Crystals of three elements: transverse speed of sound, density and Young's modulus

The table below lists the transverse speed of sound, density and Young's modulus of 9 crystals of three elements, all calculated with PBEsol in Quantum ESPRESSO 7.5.

```
crystal                    transverse speed of sound (km/s)  density (g/cm³)  Young's modulus (GPa)
KLaS2 (R-3m)                                            2.6             3.58                   60.3
Li2AgI3 (Cmc2_1)                                        1.1             4.30                   13.7
Ba2TeSe (P4/mmm)                                        2.0             5.15                   50.5
In4Sb3P (P-43m)                                         2.0             5.54                   57.6
BaFeO3 (cubic perovskite)                               3.9             6.80                  254.6
TiGaNi2 (Heusler)                                       2.7             7.95                  157.2
HfTiB4 (Pmmm)                                           5.6             8.18                  581.7
HfNF (half-Heusler)                                     2.9            10.45                  240.1
TiTaCu2 (Pmmm)                                          2.3            10.53                  153.7
```

As a rule, the density and the Young's modulus rise together here, although the rule need not hold for every pair. A case that runs against it is TiTaCu2, whose density of 10.53 g/cm³ exceeds the 6.80 g/cm³ of BaFeO3, while its Young's modulus of 153.7 GPa is lower than the value for BaFeO3, 254.6 GPa. If we separate the 3 crystals that contain titanium from the rest, the mean density is 8.89 g/cm³ for the first group and 5.97 g/cm³ for the second. The highest density in the table is that of TiTaCu2, at 10.53 g/cm³. At the other end stands KLaS2, with 3.58 g/cm³.